**Films that contain sodium: electron affinity, band gap and ionisation energy**

We report here the electron affinity, band gap and ionisation energy of 9 films that contain sodium. Each value comes from a PBE+D3(BJ) calculation run in VASP. These calculations start from structures that had previously been relaxed with PBE.

| crystal | crystal structure | film | electron affinity (eV) | band gap (eV) | ionisation energy (eV) |
|---|---|---|---|---|---|
| NaAgO(110) | half-Heusler | 4.0 Å | 4.1 | 0.71 | 4.794 |
| NaBiSeS(100) | Pmn2_1 | 8.4 Å | 3.9 | 0.62 | 4.508 |
| NaGaSe2(101) | I4/mcm | 7.4 Å | 3.5 | 1.93 | 5.419 |
| Na2LiGaAs2(110) | Cmce | 13.9 Å | 3.4 | 0.71 | 4.124 |
| Na2HgO2(110) | I4/mmm | 9.8 Å | 2.9 | 1.92 | 4.795 |
| CsNa2BO3(100) | Pmmn | 8.8 Å | 2.3 | 1.65 | 3.967 |
| Na3P(0001) | P6_3/mmc | 13.3 Å | 2.2 | 0.46 | 2.667 |
| Na2ClF(110) | P4/mmm | 13.3 Å | 1.7 | 4.97 | 6.689 |
| K4NaCl5(100) | C2/m | 12.8 Å | 1.1 | 3.72 | 4.822 |

When the crystals are compared pairwise, the one with the larger band gap mostly has the higher ionisation energy too. Against this trend, CsNa2BO3(100) has a larger band gap than NaBiSeS(100) (1.65 eV versus 0.62 eV), and still the ionisation energy of CsNa2BO3(100) is lower: 3.967 eV against 4.508 eV. Of all entries, Na3P(0001) shows the smallest band gap, 0.46 eV, and Na2ClF(110) the largest, 4.97 eV.